# Summary of band gap and electron affinity for films that contain silicon

Below are the band gap and electron affinity of 11 films that contain silicon, as calculated using HSE06@PBE in GPAW. All structures were first relaxed at the PBE level.

```
crystal        crystal structure                   film  band gap (eV)  electron affinity (eV)
SiO2(100)                      –  8 Å, O at the surface          6.512                    3.52
MgSiO3(11-20)                R-3                  9.6 Å          5.284                    2.78
SiGeO4(100)                 Cmmm                  9.2 Å          4.222                    4.99
SiC(110)             zinc blende        4.6 Å, H-capped          3.724                    2.15
ZnSiN2(11-20)                R3m                  6.2 Å          2.729                    3.90
SiSn(110)            zinc blende        4.3 Å, H-capped          2.566                    2.80
Ge2SiN4(010)              P2_1/m                  7.6 Å          2.110                    4.62
Si2Ge3Sn(100)              I-4m2        4.1 Å, H-capped          2.089                    3.00
HfSiC2(11-20)                R3m                  9.9 Å          1.496                    2.64
Si2Ge(001)                  C2/c        9.7 Å, H-capped          1.397                    3.47
SiSnC2(11-20)                R3m                 10.0 Å          1.077                    4.41
```

At the top of the range for electron affinity is SiGeO4(100), with 4.99 eV. At the bottom is SiC(110), with 2.15 eV. In this table there is no clear relationship between electron affinity and band gap. The 4 crystals that contain germanium have a mean electron affinity of 4.02 eV, against 3.17 eV for the remainder.